The following table gives minimum direct gap, electron affinity and ionisation energy for 17 films with (100) faces, as calculated by VASP at the LAK level. The calculations use structures previously relaxed with r2SCAN.

```
crystal	crystal structure	film	minimum direct gap (eV)	electron affinity (eV)	ionisation energy (eV)
RbO(100)	Immm	12.5 Å	1.43	0.71	2.1
Si3Sn(100)	C2/m	13.2 Å, H-capped	1.45	3.45	4.9
In3SbAsP(100)	Imm2	8.7 Å	1.04	3.87	4.9
Li2CN2(100)	I4/mmm	7.3 Å	3.83	1.32	5.1
Ge(100)	P4_32_12	8.9 Å, H-capped	1.65	3.51	5.2
MgHg2Te3(100)	I-4m2	9.2 Å	1.28	4.04	5.3
In3As2P(100)	Imm2	8.5 Å	1.50	3.84	5.3
InAlN2(100)	Pna2_1	8.6 Å	1.55	4.03	5.4
NaNO2(100)	Imm2	8.9 Å	2.86	3.10	5.8
B3P2N(100)	Imm2	6.0 Å	1.80	4.42	5.9
Ag3PS4(100)	Pmn2_1	11.3 Å	2.40	3.51	5.9
LiC(100)	Immm	10.9 Å	3.94	2.48	6.3
Li2GeO3(100)	Cmc2_1	14.5 Å	4.64	1.95	6.6
InHO2(100)	Pmn2_1	10.0 Å	2.27	4.52	6.7
ScTaO4(100)	I-4m2	3.9 Å	5.29	2.84	7.7
CdSeO4(100)	Pmn2_1	13.1 Å	3.10	5.44	8.3
GeO2(100)	rutile	8.9 Å	3.17	5.78	8.9
```

Minimum direct gap and ionisation energy tend to rise together across the table. One exception: minimum direct gap is 3.83 eV for Li2CN2(100) and 1.80 eV for B3P2N(100), while ionisation energy is 5.1 eV for Li2CN2(100) and 5.9 eV for B3P2N(100), so the ionisation energy of Li2CN2(100) is lower despite its larger minimum direct gap.